Calculated Debye temperature and band gap for crystals that contain oxygen

The table lists the Debye temperature and band gap of 9 crystals that contain oxygen, calculated with revPBE in the unnamed plane-wave code.

```
crystal	structure	elastic Debye temperature (K)	band gap (eV)
ScAlO3	cubic perovskite	854.1	1.44
BaTaAlPbO6	F-43m	453.5	3.38
AlBiO3	cubic perovskite	531.9	1.50
BaBe3O4	P-62c	614.4	4.47
AlSbO3	cubic perovskite	630.0	1.16
TaAlPb2O6	Fm-3m	425.1	2.80
Li3AlGa2O6	C2/m	654.8	4.14
AlRuO3	cubic perovskite	589.4	0.00
Li3Al2GaO6	C2/m	744.8	4.83
```

No clear trend links Debye temperature and band gap across these crystals. The Debye temperature is highest for ScAlO3 (854.1 K) and lowest for TaAlPb2O6 (425.1 K).